Computed band gaps for crystals that contain silicon

I ran LDA calculations in SIESTA for 6 crystals that contain silicon, and the table below gives the band gaps that came out of them. For the structures, I took the ones previously relaxed with PBEsol. The mean atomic mass is listed only for reference, since it follows from the formula rather than from the calculations.

```
crystal           mean atomic mass (u)  band gap (eV)
Pt4Si3Ge3 (Pm)                   108.2            0.0
ZrSi2GeSe8 (I-4)                  71.0            0.0
NiPdSi (P3m1)                     64.4            0.0
Si5Sn (Imm2)                      43.2            0.2
HfSiO4 (P2)                       45.1            4.5
Y2Si2O7 (P2_1/m)                  31.5            5.2
```

The mean atomic mass tends to move opposite to the band gap, in the sense that crystals whose band gap is larger mostly have a lower mean atomic mass. Not every pair fits, though. HfSiO4 has a band gap of 4.5 eV and Si5Sn one of 0.2 eV, so HfSiO4 is the one with the larger band gap, and still its mean atomic mass of 45.1 u is higher than the 43.2 u of Si5Sn. Band gaps calculated with LDA are usually smaller than the measured ones.